We report the minimum direct gap, volume per atom and minimum optical phonon frequency of 13 crystals that contain silicon, calculated at the PBEsol level with CP2K. Mean atomic mass is derived from composition, not from the calculations.

| crystal | mean atomic mass (u) | minimum direct gap (eV) | volume per atom (Å³) | min. optical phonon at Γ (cm⁻¹) |
|---|---|---|---|---|
| SiSn (P3m1) | 73.4 | 0.40 | 27.95 | 46.18 |
| WSi3Pb3O12 (R3) | 56.9 | 3.89 | 16.54 | 51.68 |
| HfSiS4 (I4_1/amd) | 55.8 | 1.73 | 20.44 | -55.42 |
| CdCuAgSiS4 (I-4) | 55.0 | 0.75 | 20.24 | 44.93 |
| Si2PbC3 (Imm2) | 49.9 | 0.59 | 12.76 | 157.87 |
| Si11Ge3 (R3m) | 37.6 | 0.85 | 20.94 | 49.90 |
| CrSi2 (P6_222) | 36.1 | 0.52 | 11.65 | 208.17 |
| Si5Ge (I-4m2) | 35.5 | 0.53 | 20.72 | 104.61 |
| CaGaSiH (P3m1) | 34.7 | 1.23 | 16.66 | 156.27 |
| TiSiC2 (R3m) | 25.0 | 1.35 | 11.67 | 167.92 |
| TiSiO4 (F-43m) | 23.3 | 4.28 | 20.71 | 14.44 |
| SiO2 (Pa-3) | 20.0 | 4.04 | 7.44 | 326.85 |
| SiC3 (P3m1) | 16.0 | 3.60 | 8.12 | 324.66 |

The data show a tendency for volume per atom to be smaller where minimum optical phonon frequency is higher. An exception is SiSn, whose minimum optical phonon frequency of 46.18 cm⁻¹ exceeds that of HfSiS4 (-55.42 cm⁻¹), yet whose volume per atom (27.95 Å³) is larger than that of HfSiS4 (20.44 Å³). A mean minimum optical phonon frequency of 216.82 cm⁻¹ is found for the 3 crystals that contain carbon. The remaining crystals average 94.76 cm⁻¹. Imaginary phonon frequencies appear in the table with a negative sign, and they mark the structure as not stable in this form.